For each of 10 crystals of four elements, the table gives the bulk modulus, maximum atomic spin moment, orbital moment of the most magnetic element and magnetocrystalline anisotropy energy, computed with LDA using the unnamed code.

| crystal | bulk modulus (GPa) | max. spin moment of an atom (μB) | orbital moment of the most magnetic element (μB) | magnetic anisotropy, positive for an easy axis (meV/atom) |
|---|---|---|---|---|
| MnZnNiRh (Pmmm) | 211.63 | 3.3 | 0.02 | -0.016 |
| MnAlNiRh (Pmmm) | 208.38 | 3.4 | 0.02 | -0.094 |
| MnCoRhGe (F-43m) | 236.90 | 3.3 | 0.02 | 0.000 |
| MnGaNiRh (Pmmm) | 212.52 | 3.4 | 0.02 | -0.113 |
| MnInNiRh (Pmmm) | 185.60 | 3.6 | 0.02 | -0.078 |
| MnAlNiAu (Pmmm) | 186.00 | 2.9 | 0.02 | -0.077 |
| MnAlNiIr (Pmmm) | 225.09 | 3.3 | 0.03 | -0.884 |
| ZnFe2Co4Si (P4/mmm) | 245.70 | 2.7 | 0.05 | -0.002 |
| ZnFe2Co4Si (P4/nmm) | 243.86 | 2.6 | 0.05 | 0.005 |
| CaCoNiSn2 (I-4m2) | 87.79 | 0.5 | 0.06 | 0.011 |

Where the maximum atomic spin moment is larger, the orbital moment of the most magnetic element is usually lower. One pair that breaks the pattern is MnAlNiIr and MnAlNiAu. Although MnAlNiIr has a larger maximum atomic spin moment (3.3 μB, compared with 2.9 μB for MnAlNiAu), its orbital moment of the most magnetic element is higher (0.03 μB, compared with 0.02 μB).